The table collects the calculated minimum direct gaps of 8 crystals with the antifluorite structure, obtained with PBEsol+SOC as implemented in FLEUR MaX-R8.1. The calculations were carried out on structures that had already been relaxed with PBEsol. The mean atomic mass is not a result of the calculations but follows directly from the chemical formula.

```
crystal,mean atomic mass (u),minimum direct gap (eV)
K2Pt,91.09,1.09
Na2Te,57.86,1.77
Li2Te,47.16,2.86
Na2Se,41.65,1.88
Na2S,26.01,2.40
Na2O,20.66,1.96
Li2S,15.31,4.19
Li2O,9.96,5.31
```

The largest minimum direct gap in the table is found for Li2O (5.31 eV), and the smallest minimum direct gap for K2Pt (1.09 eV). Crystals with a higher mean atomic mass tend to have a smaller minimum direct gap. An exception to this tendency is provided by Li2Te and Na2O: Li2Te has the higher mean atomic mass of the two (47.16 u against 20.66 u), yet its minimum direct gap (2.86 eV) is larger than that of Na2O (1.96 eV). Along the series Na2O 1.96 eV, Na2S 2.40 eV, Na2Se 1.88 eV, Na2Te 1.77 eV, in which one element is replaced by the next member of its group, the minimum direct gap does not change monotonically.